## Computed maximum atomic spin moments for a set of crystals of three elements

Calculations with PBE in CP2K gave the maximum atomic spin moments of 10 crystals of three elements, which the table reports. The geometries had been relaxed with rev-vdW-DF2 before the present calculations. The column of mean atomic mass is derived from the formula alone.

| crystal | structure | mean atomic mass (u) | max. spin moment of an atom (μB) |
|---|---|---|---|
| NbMnI6 | P-31m | 113.7 | 4.455 |
| NbMnBr6 | P-31m | 78.4 | 4.503 |
| Cr2I3Cl3 | Amm2 | 73.9 | 3.282 |
| ReSnS4 | P3m1 | 72.2 | 0.857 |
| Mn2PBr | P-6m2 | 55.2 | 4.261 |
| MoPF | P-6m2 | 48.6 | 0.000 |
| CrRuCl6 | R3 | 45.7 | 3.118 |
| NbMnCl6 | P-31m | 45.1 | 4.490 |
| MnSbO3 | P4mm | 44.9 | 3.571 |
| MnCrCl6 | R3 | 40.0 | 3.877 |

NbMnBr6 shows the largest maximum atomic spin moment in the table, 4.503 μB. The smallest maximum atomic spin moment, 0.000 μB, belongs to MoPF. In this set, the mean atomic mass does not follow the maximum atomic spin moment in any clear way. A similar maximum atomic spin moment does not imply a similar mean atomic mass: NbMnI6 has 4.455 μB and 113.7 u, NbMnBr6 has 4.503 μB and 78.4 u. The 6 crystals that contain manganese have a mean maximum atomic spin moment of 4.193 μB, the others a mean of 1.814 μB. Along NbMnCl6 4.490 μB, NbMnBr6 4.503 μB, NbMnI6 4.455 μB, where only one element changes down its group, the maximum atomic spin moment shows no steady trend.